Table of distance to the site's neighbours and density of states near the Fermi level for gallium-doped crystals

This table holds calculated distance to the site's neighbours and density of states near the Fermi level for 8 gallium-doped crystals. I ran the calculations in the unnamed plane-wave code at the r2SCAN level.

```json
[
  {"crystal": "Nb3In", "crystal structure": "Pm-3n", "defect": "Ga-doped, cell of 32 atoms", "mean distance to neighbours (Å)": 2.88, "DOS within 0.4 eV of the Fermi level (states/eV per atom)": 1.2},
  {"crystal": "MoSiC", "crystal structure": "I4mm", "defect": "Ga-doped, cell of 27 atoms", "mean distance to neighbours (Å)": 2.58, "DOS within 0.4 eV of the Fermi level (states/eV per atom)": 0.5},
  {"crystal": "ScAgGe", "crystal structure": "P-62m", "defect": "Ga-doped, cell of 54 atoms", "mean distance to neighbours (Å)": 2.72, "DOS within 0.4 eV of the Fermi level (states/eV per atom)": 0.2},
  {"crystal": "NiSi", "crystal structure": "Pnma", "defect": "Ga-doped, cell of 32 atoms", "mean distance to neighbours (Å)": 2.48, "DOS within 0.4 eV of the Fermi level (states/eV per atom)": 0.3},
  {"crystal": "LaHg", "crystal structure": "P4/mmm", "defect": "Ga-doped, +3% biaxial strain in the (001) plane, cell of 32 atoms", "mean distance to neighbours (Å)": 3.57, "DOS within 0.4 eV of the Fermi level (states/eV per atom)": 1.1},
  {"crystal": "SrHg", "crystal structure": "CsCl type", "defect": "Ga-doped, cell of 32 atoms", "mean distance to neighbours (Å)": 3.40, "DOS within 0.4 eV of the Fermi level (states/eV per atom)": 0.6},
  {"crystal": "TaSiC2", "crystal structure": "R3m", "defect": "Ga-doped, cell of 64 atoms", "mean distance to neighbours (Å)": 2.07, "DOS within 0.4 eV of the Fermi level (states/eV per atom)": 0.3},
  {"crystal": "Si6GeC", "crystal structure": "R3m", "defect": "Ga-doped, cell of 32 atoms", "mean distance to neighbours (Å)": 2.30, "DOS within 0.4 eV of the Fermi level (states/eV per atom)": 0.1}
]
```

The distance to the site's neighbours ranges from 2.07 Å for Ga-doped TaSiC2 to 3.57 Å for Ga-doped LaHg. In most pairs of crystals, the one with the higher density of states near the Fermi level also has the larger distance to the site's neighbours.

I note Ga-doped NiSi and Ga-doped ScAgGe as one departure from the rule. The density of states near the Fermi level of Ga-doped NiSi (0.3 states/eV per atom) is higher than that of Ga-doped ScAgGe (0.2 states/eV per atom), and still its distance to the site's neighbours, 2.48 Å, is smaller than 2.72 Å. I split the table into the 4 crystals that contain silicon and the others. The mean distance to the site's neighbours is 2.36 Å for the first group and 3.14 Å for the second.